## Computed formation energy, density and elastic constant C11, crystals of space group P3m1

The table lists formation energy, density and elastic constant C11 for 13 crystals of space group P3m1, calculated with PBEsol in Quantum ESPRESSO 7.5. The mean atomic mass follows directly from the formula and is not a calculated value.

```
crystal    mean atomic mass (u)  formation energy (eV/atom)  density (g/cm³)  C11 (GPa)
Ga2InN3                    49.4                      -0.349            6.445     287.82
Cd4Se3S                    89.8                      -0.568            5.449      75.38
AlGaInP3                   50.7                      -0.370            3.842     140.11
TiSi3C4                    22.5                      -0.168            3.417     415.23
MgHgO2                     64.2                      -1.399            7.419     117.06
AlIn3N4                    53.4                      -0.323            6.276     230.76
Zn4TeS3                    60.7                      -0.655            4.748     111.29
MgGeN2                     31.2                      -0.485            4.329     250.93
MoSi3C4                    28.5                       0.011            4.348     444.65
InB2N3                     29.7                      -0.238            5.705     332.68
Ga3As2P                    65.0                      -0.326            4.946     145.16
CaZnSe2                    65.8                      -1.094            3.925      55.03
ZnCd2TeS2                  80.3                      -0.484            5.172      77.62
```

The elastic constant C11 is highest for MoSi3C4 and lowest for CaZnSe2, at 444.65 GPa and 55.03 GPa. Crystals with a higher elastic constant C11 mostly have a lower mean atomic mass. Ga3As2P and Zn4TeS3 run against this: Ga3As2P has the higher elastic constant C11 (145.16 GPa against 111.29 GPa), yet its mean atomic mass is higher, 65.0 u against 60.7 u. The 3 crystals that contain zinc have a mean elastic constant C11 of 81.31 GPa. The others average 243.98 GPa.